Listed below are formation energy, density and mean nearest-neighbour distance of 9 crystals that contain yttrium. All values were calculated with PET-OMat-S using UPET 0.3.1.

```
crystal     structure  formation energy (eV/atom)  density (g/cm³)  mean nearest-neighbour distance (Å)
YTiSn          P4/nmm                      -0.548             5.84                                 2.98
Cs2LiYCl6       Fm-3m                      -2.315             3.19                                 2.87
Y2Sc3InAs6         Cm                      -1.129             5.35                                 2.79
YInN2              Pm                      -0.773             6.93                                 2.37
Y2Sc3InN6        C2/m                      -1.496             5.51                                 2.30
YSc2Ga3N6          C2                      -0.897             5.78                                 2.15
YSc2Al2N5        C2/m                      -1.498             4.56                                 2.14
YAl2N3         P2_1/m                      -1.251             4.68                                 2.03
Y2AlGa3N6          P1                      -0.999             5.18                                 1.99
```

Where the formation energy is higher, the density is mostly higher too. An exception is Y2AlGa3N6. Its formation energy, -0.999 eV/atom, is higher than that of Y2Sc3InN6, -1.496 eV/atom, but its density, 5.18 g/cm³, is lower than the 5.51 g/cm³ of Y2Sc3InN6. Split by whether they contain indium, the crystals give mean densities of 5.93 g/cm³ for the 3 that do and 4.87 g/cm³ for the others. The density is highest for YInN2 and lowest for Cs2LiYCl6.

Whether every crystal here can actually be made is not shown by calculations of this kind. Some exist only on paper.